# Crystals that contain sulfur: formation energies

In the following table I have gathered the formation energies of 10 crystals that contain sulfur, which were obtained from LDA calculations carried out in SIESTA. It should be said that the mean atomic mass does not come from the calculations but simply from the formula of each crystal. These calculations cannot tell whether every one of these crystals can be produced, and some of them are known only as hypothetical structures.

\begin{tabular}{lrr}
\hline
crystal & formation energy (eV/atom) & mean atomic mass (u) \\
\hline
NbSnSeS3 (P3m1) & -0.8572 & 64.46 \\
Ga2Au2TeS3 (C2) & -0.3399 & 94.65 \\
Al2Cu2TeS3 (C2) & -0.7707 & 50.60 \\
Cd3TeS2 (I4/mmm) & -0.4913 & 88.16 \\
Bi2SbS3 (P-3m1) & -0.2498 & 105.98 \\
TiMoS4 (P-6m2) & -1.3842 & 45.34 \\
Sn2TeS3 (Pmc2\_1) & -0.4544 & 76.87 \\
SiSeS (Pc) & -0.6196 & 46.37 \\
Ti3SiS8 (R-3m) & -1.3356 & 35.68 \\
MgZn5Te5S (P3m1) & -0.4059 & 85.11 \\
\hline
\end{tabular}

At −0.2498 eV/atom, the formation energy of Bi2SbS3 is the highest in the table, whereas TiMoS4 has the lowest formation energy, with −1.3842 eV/atom. The mean atomic mass and the formation energy appear to be linked, since a higher mean atomic mass generally comes with a higher formation energy in this set. One exception can be seen when comparing NbSnSeS3 with SiSeS. Although NbSnSeS3 has the higher mean atomic mass (64.46 u against 46.37 u), its formation energy of −0.8572 eV/atom is lower than that of SiSeS, which is −0.6196 eV/atom.